The table below gives the mean nearest-neighbour distance, density, minimum optical phonon frequency and maximum zone-centre phonon frequency without LO shift of 13 crystals that contain indium, all calculated with PET-MAD-S 1.6 in UPET 0.3.1.

```
crystal     structure  mean nearest-neighbour distance (Å)  density (g/cm³)  min. optical phonon at Γ (cm⁻¹)  max. phonon at Γ, no LO shift (cm⁻¹)
InCu2N           Cmcm                               2.0796              6.4                              −64                                776.49
Sc2Ga3InN6       Amm2                               2.0811              6.5                             −114                                693.24
Sc3AlInN5        I4mm                               2.1277              5.2                             −152                                782.08
ScAl2In3N6         C2                               2.1348              6.7                             −176                                693.45
Sc2AlIn2N5       Imm2                               2.1857              6.1                             −190                                689.71
ScIn3Bi2N6         C2                               2.3101              9.0                             −112                                531.90
In4AsP3          P3m1                               2.5677              4.9                               41                                328.04
Al2In2Bi3P       Pmm2                               2.6325              6.2                               34                                371.12
GaIn2Sb2As       P3m1                               2.6566              5.6                               36                                241.88
In3SbAs2         P3m1                               2.6674              5.6                               37                                210.91
InBiS2          P-6m2                               2.7364              5.6                              −60                                287.42
GaIn4Bi5          R3m                               2.8669              7.0                               21                                171.83
In5Te3S2       I4/mmm                               2.8706              6.2                              −63                                197.61
```

As a tendency, a higher maximum zone-centre phonon frequency without LO shift goes with a lower minimum optical phonon frequency. Not every pair follows the tendency. In4AsP3 has a higher maximum zone-centre phonon frequency without LO shift than GaIn4Bi5 (328.04 cm⁻¹ against 171.83 cm⁻¹), yet its minimum optical phonon frequency of 41 cm⁻¹ is higher than the 21 cm⁻¹ of GaIn4Bi5. A further exception is InCu2N compared with Sc2AlIn2N5. InCu2N has the higher maximum zone-centre phonon frequency without LO shift (776.49 cm⁻¹ versus 689.71 cm⁻¹), while its minimum optical phonon frequency of −64 cm⁻¹ is higher than that of Sc2AlIn2N5, which is −190 cm⁻¹. The minimum optical phonon frequency ranges from −190 cm⁻¹ for Sc2AlIn2N5 to 41 cm⁻¹ for In4AsP3. Averaged over the 5 crystals that contain scandium, the minimum optical phonon frequency is −149 cm⁻¹, against −2 cm⁻¹ for the rest.

One point on the phonon frequencies: the negative values are imaginary frequencies, which means this form of the structure is not stable.